**Computed product of resistivity and mean free path and Poisson's ratio across crystals that contain scandium**

Using VASP with PBEsol, we calculated the product of resistivity and mean free path and Poisson's ratio of 10 crystals that contain scandium. The results are tabulated here.

<table>
<tr><th>crystal</th><th>resistivity × mean free path (×10⁻¹⁶ Ω m²)</th><th>Poisson's ratio</th></tr>
<tr><td>ScS (rock salt)</td><td>8.5</td><td>0.275</td></tr>
<tr><td>ScCu (CsCl type)</td><td>9.6</td><td>0.307</td></tr>
<tr><td>ScB2 (P6/mmm)</td><td>9.6</td><td>0.122</td></tr>
<tr><td>MgSc (CsCl type)</td><td>9.9</td><td>0.258</td></tr>
<tr><td>ScCd (CsCl type)</td><td>11.4</td><td>0.294</td></tr>
<tr><td>Sc3In (Cu3Au type)</td><td>11.5</td><td>0.271</td></tr>
<tr><td>ScTiSi (P4/nmm)</td><td>16.8</td><td>0.295</td></tr>
<tr><td>Sc3InB (Pm-3m)</td><td>17.3</td><td>0.219</td></tr>
<tr><td>ScTe (NiAs type)</td><td>17.4</td><td>0.282</td></tr>
<tr><td>Sc2GeS (R-3m)</td><td>26.4</td><td>0.298</td></tr>
</table>

No clear relation between product of resistivity and mean free path and Poisson's ratio is apparent in this table.